### Band gaps for a set of crystals that contain zinc

Below are the band gaps of 14 crystals that contain zinc. They come from BLYP calculations in Quantum ESPRESSO. All geometries had been optimized with PBEsol before this work. The mean atomic mass is not a calculated result. It follows from the formula.

```
crystal    structure  mean atomic mass (u)  band gap (eV)
ZnWO4          F-43m                 52.20          5.088
ZnS           P6_3mc                 48.72          2.235
ZnS         wurtzite                 48.72          2.216
MgZn3Te4       P-43m                 91.36          1.395
ZnSnO3           R3c                 46.42          1.378
MgZn5O6         P31m                 37.27          1.372
ZnSe        wurtzite                 72.18          1.335
ZnTe        wurtzite                 96.49          1.219
ZnIn2Se4       P-42m                 87.27          0.937
ZnCdTe2        I-42d                108.25          0.914
ZnCdTe2        P-4m2                108.25          0.871
ZnCdTe2         P3m1                108.25          0.722
ZnCdTe2          R3m                108.25          0.717
Zn4TeSeS2       P3m1                 66.53          0.282
```

In most cases, a larger band gap goes with a lower mean atomic mass. ZnWO4 and MgZn5O6 go against this trend. The band gap of ZnWO4 is larger (5.088 eV against 1.372 eV). Yet its mean atomic mass is higher: 52.20 u against 37.27 u. Consider ZnS (wurtzite) 2.216 eV, ZnSe 1.335 eV, ZnTe 1.219 eV. Here one element is replaced by the next one down its group. Each step lowers the band gap.